For 9 crystals of space group Pna2_1 we calculated the density, volume per atom and formation energy with SevenNet-0 in SevenNet, and the results are gathered in the table below. The mean atomic mass is included for reference and is fixed by the formula, not by any calculation.

```
crystal,mean atomic mass (u),density (g/cm³),volume per atom (Å³),formation energy (eV/atom)
SiO2,20.03,2.1,15.60,-2.846
LiAlO2,16.48,2.6,10.48,-2.773
Li3CuF6,19.84,3.2,10.39,-2.305
NbPO4,31.31,3.8,13.74,-2.085
LiGaO2,27.17,4.0,11.23,-2.059
GaInO3,46.51,7.0,11.10,-1.678
GeO2,34.88,3.6,16.30,-1.663
LiGaS2,35.20,2.8,20.57,-1.027
CO2,14.67,3.2,7.69,-0.900
```

LiGaS2 shows the largest volume per atom in this set, 20.57 Å³, and CO2 the smallest, 7.69 Å³. On the whole, the volume per atom follows the mean atomic mass: where the mean atomic mass is higher, the volume per atom tends to be larger too. GaInO3 and SiO2 break the pattern: GaInO3 has the higher mean atomic mass of the two (46.51 u versus 20.03 u), and still its volume per atom (11.10 Å³) is smaller than that of SiO2 (15.60 Å³). SiO2 and Li3CuF6 have nearly the same mean atomic mass, 20.03 u and 19.84 u, yet their volume per atom differs clearly, at 15.60 Å³ and 10.39 Å³.